The table below lists the band gap, surface energy and ionisation energy of 11 films with (11-20) faces, calculated with r2SCAN in VASP 6.6.1.

```
crystal             crystal structure    film  band gap (eV)  surface energy (J/m²)  ionisation energy (eV)
GeSnSeS(11-20)                    R3m   6.0 Å           0.94                  0.320                   5.085
ScGaN2(11-20)                    P3m1   5.0 Å           1.85                  1.609                   4.546
MgTe(11-20)                  wurtzite  13.8 Å           3.28                  0.355                   6.158
Y2ScAlO6(11-20)                 P-6m2   3.5 Å           4.09                  1.101                   6.121
In3P2N(11-20)                    P3m1   5.9 Å           0.76                  0.683                   5.193
MgS(11-20)                   wurtzite  10.1 Å           4.07                  0.652                   6.679
ZnHgSe2(11-20)                    R3m   4.1 Å           1.98                  0.203                   5.865
BaSrO2(11-20)                   P-6m2   3.6 Å           1.24                  0.510                   1.975
Mg4Se3S(11-20)                  P-6m2   8.9 Å           2.90                  0.489                   5.703
Ga3In2SbAs4(11-20)                R3m   8.4 Å           1.27                  0.543                   5.093
GaInAsN(11-20)                   P3m1   3.8 Å           2.09                  0.516                   5.542
```

As a rule, the band gap and the ionisation energy go up together here, though not in every case. ScGaN2(11-20) does not fit this tendency. Its band gap is larger than that of In3P2N(11-20) (1.85 eV against 0.76 eV), yet its ionisation energy is lower (4.546 eV against 5.193 eV). On average, the band gap comes to 3.42 eV for the 3 crystals that contain magnesium and to 1.78 eV for the remaining ones.